The following table holds calculated values. It gives the band gap, density and lattice parameter a for 11 crystals with the rock-salt structure. The calculations used vdW-DF-C09 in SIESTA. The formula of each crystal gives its mean atomic mass. No calculation is involved in that value.

\begin{tabular}{lrrrr}
\hline
crystal & mean atomic mass (u) & band gap (eV) & density (g/cm³) & a (Å) \\
\hline
KH & 20 & 3.4 & 1.512 & 5.61 \\
MgO & 20 & 4.5 & 3.514 & 4.24 \\
NaCl & 29 & 5.2 & 2.198 & 5.61 \\
ZnO & 41 & 1.1 & 7.026 & 4.25 \\
CdO & 64 & 0.0 & 8.300 & 4.68 \\
AgCl & 72 & 1.0 & 5.811 & 5.47 \\
CsCl & 84 & 5.0 & 3.498 & 6.84 \\
CdSe & 96 & 0.0 & 7.037 & 5.65 \\
GaSb & 96 & 0.0 & 6.606 & 5.77 \\
TlCl & 120 & 2.2 & 6.244 & 6.34 \\
InTe & 121 & 0.0 & 6.677 & 6.22 \\
\hline
\end{tabular}

Where the band gap is larger, the density is usually lower. ZnO and GaSb form an exception. ZnO has the larger band gap of the two, with 1.1 eV against 0.0 eV. Its density, however, is higher, with 7.026 g/cm³ against 6.606 g/cm³. The 4 crystals that contain chlorine have a mean band gap of 3.4 eV. The remaining crystals have a mean of 1.3 eV.